## Sheets that contain tin, calculated band gap, ionisation energy and electron affinity

We calculated band gap, ionisation energy and electron affinity for 7 sheets that contain tin with PBE, using Quantum ESPRESSO 7.5. The table gives the results. All structures had been relaxed with PBEsol before these calculations.

| crystal | band gap (eV) | ionisation energy (eV) | electron affinity (eV) |
|---|---|---|---|
| SnS | 1.4 | 4.429 | 3.058 |
| SnI2 | 2.0 | 5.768 | 3.744 |
| SnBi2Te4 | 0.8 | 5.023 | 4.265 |
| GeSnPBr | 0.8 | 5.173 | 4.334 |
| SnAsSe3 | 0.7 | 5.091 | 4.420 |
| HfSnS4 | 0.4 | 6.543 | 6.180 |
| ZrSnS4 | 0.3 | 6.517 | 6.222 |

A larger electron affinity generally goes with a higher ionisation energy in this set. The trend does not hold for SnAsSe3 and SnI2. With 4.420 eV against 3.744 eV, the electron affinity of SnAsSe3 is larger, while its ionisation energy, 5.091 eV against 5.768 eV, is lower. HfSnS4 has the highest ionisation energy in the table, 6.543 eV. The lowest ionisation energy, 4.429 eV, belongs to SnS.